## Results for films that contain aluminium: ionisation energy, electron affinity and band gap

We calculated the ionisation energy, electron affinity and band gap of 9 films that contain aluminium with PBE+D3(BJ), using GPAW, and the results are given below. Before these calculations, the crystal structures were relaxed with LDA.

```
crystal,crystal structure,film,ionisation energy (eV),electron affinity (eV),band gap (eV)
Al4SbAs3(10-10),–,"14 Å, Sb at the surface",4.416,3.76,0.65
Al4As3N(10-10),–,"14 Å, N at the surface",4.712,3.67,1.05
Al2InAs3(100),I-4m2,8.2 Å,5.124,4.11,1.02
AlIn2As2P(010),Cm,8.2 Å,5.181,3.94,1.24
AlAs(10-10),–,"14 Å, As at the surface",5.306,3.85,1.46
AlInAsP(11-20),R3m,8.1 Å,5.344,4.05,1.30
Al4As3P(10-10),–,"14 Å, P at the surface",5.450,3.88,1.57
GaAlP2(11-20),P3m1,9.6 Å,5.540,3.80,1.74
AlN(10-10),wurtzite,16.1 Å,5.590,2.78,2.81
```

Where the ionisation energy was higher, the band gap was usually larger too. This did not hold for Al2InAs3(100) and Al4As3N(10-10). Al2InAs3(100) had a higher ionisation energy (5.124 eV, against 4.712 eV for Al4As3N(10-10)), and yet its band gap was smaller: 1.02 eV against 1.05 eV.